Calculated Young's modulus and effective hole mass of crystals of three elements

Listed here are 8 crystals of three elements with their Young's modulus and effective hole mass. The values were calculated with GFN1-xTB, using tblite 0.8.0.

| crystal | structure | Young's modulus (GPa) | hole mass (mₑ) |
|---|---|---|---|
| Si4PbC5 | Cm | 289.33 | 1.27 |
| Si7PbC8 | F-43m | 300.93 | 0.90 |
| Si5SnC6 | Pm | 307.80 | 0.89 |
| Si4SnC5 | I-4m2 | 298.41 | 0.79 |
| B4P3N | Cm | 333.00 | 0.35 |
| B4P3N | P-43m | 376.82 | 0.31 |
| B5As3N2 | Imm2 | 362.70 | 0.29 |
| Si4Ge5Sn | I-4 | 94.25 | 0.17 |

No crystal in the table exceeds the effective hole mass of Si4PbC5, which is 1.27 mₑ, and none falls below that of Si4Ge5Sn, which is 0.17 mₑ. No consistent connection between the Young's modulus and the effective hole mass can be seen among these crystals.